# Calculated band gaps for crystals that contain silicon

Here we look at 9 crystals that contain silicon. Their band gaps were calculated with PW91 in GPAW and are given in the table. We took the crystal structures as relaxed beforehand with r2SCAN. The mean atomic mass in the table is not a result of the calculations. It follows directly from the formula.

```
crystal	structure	mean atomic mass (u)	band gap (eV)
ZnCdSi2Bi4	I-4	134	0.000
ZnSiBi2	I-42d	128	0.000
ZrTaSi2	Pmmm	82	0.000
Si3Ge4Sn	Pm	62	0.000
HfSiC2	P3m1	58	1.255
Zr2SiGeO8	Pmmm	34	1.372
ZrSi2SnSO7	Cm	34	1.821
Si14GeC	P-4m2	30	0.150
K2SiF6	Fm-3m	24	7.759
```

As a rule of thumb for this table, the band gap is smaller in crystals whose mean atomic mass is higher. Zr2SiGeO8 and Si14GeC go against this. Although Zr2SiGeO8 has the higher mean atomic mass of the two, 34 u against 30 u, its band gap is larger, 1.372 eV against 0.150 eV.